This table holds calculated ionisation energy, electron affinity, surface energy and band gap for 8 films that contain oxygen. The method was optB88-vdW, run in SIESTA.

| crystal | crystal structure | film | ionisation energy (eV) | electron affinity (eV) | surface energy (J/m²) | band gap (eV) |
|---|---|---|---|---|---|---|
| CuAgO(100) | P4_322 | 4.4 Å | 5.4 | 5.15 | 0.90 | 0.3 |
| Rh2O3(0001) | R-3c | 9.2 Å | 5.2 | 4.75 | 1.62 | 0.4 |
| Cd2SnO4(010) | Pbam | 15.2 Å | 6.1 | 5.63 | 1.19 | 0.5 |
| CdSnO3(100) | C2/m | 11.6 Å | 7.0 | 6.29 | 0.84 | 0.7 |
| ZnO(10-10) | wurtzite | 11.4 Å | 5.8 | 4.71 | 1.32 | 1.1 |
| ZrO2(001) | I4_1/amd | 10.7 Å | 5.9 | 2.91 | 1.35 | 3.0 |
| HfO2(010) | P2_12_12 | 5.1 Å | 5.0 | 1.78 | 2.58 | 3.3 |
| SiO2(100) | P4_2/mnm | 8.5 Å | 8.9 | 4.48 | 1.61 | 4.4 |

Where the electron affinity is larger, the surface energy is mostly lower. Check Rh2O3(0001) and ZrO2(001) for yourself. Rh2O3(0001) has the larger electron affinity (4.75 eV, against 2.91 eV for ZrO2(001)), yet its surface energy (1.62 J/m²) is higher than that of ZrO2(001) (1.35 J/m²). For HfO2(010), the surface energy is 2.58 J/m². No other crystal here reaches that. At the other end stands CdSnO3(100), with 0.84 J/m².